## Volume per atom, bulk modulus and shear modulus of crystals of space group Cm: Calculated Values

This table covers 15 crystals of space group Cm. Their volume per atom, bulk modulus and shear modulus come from PET-OMat-S calculations run in UPET 0.3.1.

```
crystal,volume per atom (Å³),bulk modulus (GPa),shear modulus (GPa)
Co2RhIr,12.6,145.4,123
Co2NiRhRu,12.1,167.2,104
TaNb5CN2,13.9,238.3,100
CoNiPt6Si8,14.5,175.4,69
Si5SnC4,13.2,107.7,58
Al3InB2P6,18.2,92.3,55
AlNiCu,12.2,142.0,52
IrTeS,21.0,94.2,42
Co3SiSn3,17.0,92.8,41
Ga3In4AsP6,24.4,62.5,36
Si5GePb2,25.3,57.6,29
GaCdCuS3,21.3,63.4,26
MgPb4SeS4,25.9,48.1,26
Zn3Cd2Se2S3,23.8,56.5,24
AlInAuAs3,26.0,58.7,8
```

At 26.0 Å³, the volume per atom of AlInAuAs3 is the largest in the set, and at 12.1 Å³, that of Co2NiRhRu is the smallest. As the volume per atom increases, the shear modulus mostly decreases. The tendency fails for TaNb5CN2 and AlNiCu. Although TaNb5CN2 has the larger volume per atom, 13.9 Å³ against 12.2 Å³, its shear modulus of 100 GPa is higher than the 52 GPa of AlNiCu.